**Crystals of space group Imm2 compared by Debye temperature, density, minimum optical phonon frequency and maximum zone-centre phonon frequency without LO shift**

Using GPAW at the LDA level, we computed the Debye temperature, density, minimum optical phonon frequency and maximum zone-centre phonon frequency without LO shift of 7 crystals of space group Imm2. The table collects these results.

| crystal | elastic Debye temperature (K) | density (g/cm³) | min. optical phonon at Γ (cm⁻¹) | max. phonon at Γ, no LO shift (cm⁻¹) |
|---|---|---|---|---|
| Al3AsP2 | 476 | 2.896 | 107.48 | 438 |
| AlNiCu | 414 | 7.271 | 186.10 | 320 |
| TaNbAs2 | 401 | 10.497 | 135.74 | 279 |
| AlCuPt | 336 | 12.104 | 124.81 | 291 |
| In3AsP2 | 282 | 5.241 | 57.55 | 331 |
| MgZn2Se3 | 265 | 4.774 | 66.73 | 302 |
| In3Sb2P | 227 | 5.687 | 41.05 | 310 |

No crystal in the table exceeds Al3AsP2 in Debye temperature (476 K), and none falls below In3Sb2P (227 K). In most cases, the crystal with the higher Debye temperature also has the higher minimum optical phonon frequency. A counterexample is found in Al3AsP2 and TaNbAs2: 476 K against 401 K in Debye temperature, so Al3AsP2 has the higher Debye temperature, but 107.48 cm⁻¹ against 135.74 cm⁻¹ in minimum optical phonon frequency, so its minimum optical phonon frequency is lower.